Results for crystals of three elements: median optical transition energy, reflectance at 589 nm, minimum direct gap and onset of strong absorption

Listed below are 6 crystals of three elements together with their median optical transition energy, reflectance at 589 nm, minimum direct gap and onset of strong absorption. Each value is the result of an LDA calculation performed in Elk 10.4.9. Prior to these calculations, all structures were relaxed with HSE06.

| crystal | structure | median optical transition energy (eV) | reflectance at 589 nm (%) | minimum direct gap (eV) | onset of absorption above 10 per μm (eV) |
|---|---|---|---|---|---|
| MgSiO3 | R-3 | 13.0 | 8.29 | 6.3 | 7.080 |
| RbCdF3 | cubic perovskite | 12.7 | 5.55 | 4.3 | 4.997 |
| NaCdF3 | cubic perovskite | 10.3 | 4.46 | 4.1 | 4.501 |
| Ba2SnO4 | I4/mmm | 8.1 | 14.39 | 3.1 | 3.966 |
| CaAg2S2 | P-3m1 | 4.6 | 25.33 | 0.6 | 2.506 |
| Ge3PbTe4 | R3m | 2.0 | 62.21 | 0.7 | 1.036 |

The highest reflectance at 589 nm in the table belongs to Ge3PbTe4 (62.21 %), the lowest to NaCdF3 (4.46 %). As a rule, the crystals whose median optical transition energy is higher are those whose reflectance at 589 nm is lower. The tendency is not without exceptions. The tendency does not hold for MgSiO3 and NaCdF3: with 13.0 eV the median optical transition energy of MgSiO3 is higher than the 10.3 eV of NaCdF3, while the reflectance at 589 nm of MgSiO3, 8.29 %, is higher than that of NaCdF3, 4.46 %.